## Calculated outward shift of the neighbours and maximum shift of a host atom for point defects in crystals that contain platinum

This page collects calculated outward shift of the neighbours and maximum shift of a host atom for 7 point defects in crystals that contain platinum. The calculations used EAM in LAMMPS.

```
crystal    crystal structure                                                             defect  mean outward shift of neighbours (Å)  max. shift of a host atom (Å)
PdPt                  P4/mmm                                       Pt vacancy, cell of 31 atoms                                 -0.05                           0.08
Al6CoPt3                P3m1                  Co-on-Al antisite (site 4 of 6), cell of 30 atoms                                 -0.05                           0.09
Al6CuPt               P4/mmm                                       Cu vacancy, cell of 31 atoms                                 -0.04                           0.10
AlPtMo6                 Pm-3                                Pt-on-Al antisite, cell of 32 atoms                                 -0.01                           0.01
Fe2Ni3Pt3               Pmm2                         Fe vacancy (site 1 of 2), cell of 31 atoms                                 -0.04                           0.14
AuPt                    R-3m                                       Au vacancy, cell of 31 atoms                                 -0.03                           0.06
Au2PdPt                 P2/m  Pt-on-Au antisite (next to 6 Au, 4 Pd and 2 Pt), cell of 32 atoms                                 -0.02                           0.03
```

Where the outward shift of the neighbours is larger, the maximum shift of a host atom is usually smaller. The Cu vacancy in Al6CuPt breaks the pattern when set beside the Pt vacancy in PdPt. Its outward shift of the neighbours is larger (-0.04 Å against -0.05 Å). Its maximum shift of a host atom, however, is larger (0.10 Å against 0.08 Å).